Listed here are 11 films that contain sulfur together with their electron affinity, ionisation energy and band gap, each obtained from an LAK calculation in VASP 6.6.1. Atomic positions and cells were taken from a prior relaxation with r2SCAN.

\begin{tabular}{lrrrrr}
\hline
crystal & crystal structure & film & electron affinity (eV) & ionisation energy (eV) & band gap (eV) \\
\hline
PbSO3(010) & P2\_1/m & 10.8 Å & 2.9 & 6.39 & 3.47 \\
BiSI(010) & Pnma & 6.2 Å & 4.0 & 5.80 & 1.79 \\
MgHg2S3(11-20) & P3m1 & 6.2 Å & 4.2 & 6.05 & 1.87 \\
K2S(111) & antifluorite & 12.9 Å & 1.0 & 3.42 & 2.43 \\
CdS(11-20) & wurtzite & 6.2 Å & 3.9 & 6.42 & 2.56 \\
Na4SeS(101) & P4/mmm & 3.8 Å & 1.6 & 4.20 & 2.61 \\
HgS(110) & zinc blende & 10.4 Å & 5.0 & 5.85 & 0.89 \\
HgPbS2(11-20) & R3m & 8.2 Å & 3.6 & 5.41 & 1.83 \\
Zn2BeS3(11-20) & P3m1 & 5.5 Å & 3.4 & 6.56 & 3.17 \\
Na2S(111) & antifluorite & 7.5 Å & 1.4 & 4.30 & 2.95 \\
ZnS(10-10) & P6\_3mc & 10.9 Å & 3.8 & 5.44 & 1.66 \\
\hline
\end{tabular}

Of the crystals in the table, PbSO3(010) has the largest band gap, at 3.47 eV, and HgS(110) has the smallest, at 0.89 eV. As a rule, though with exceptions, a crystal whose band gap is larger has a smaller electron affinity. Among the crystals that break the pattern are Zn2BeS3(11-20) and K2S(111), where a larger band gap for Zn2BeS3(11-20) (3.17 eV against 2.43 eV) goes with a larger electron affinity (3.4 eV against 1.0 eV). MgHg2S3(11-20) is also an exception when set beside ZnS(10-10), because its band gap of 1.87 eV is larger than the 1.66 eV of ZnS(10-10) while its electron affinity of 4.2 eV is larger than the 3.8 eV of ZnS(10-10). Taking only the 3 crystals that contain mercury, the band gap averages 1.53 eV, whereas the others average 2.58 eV.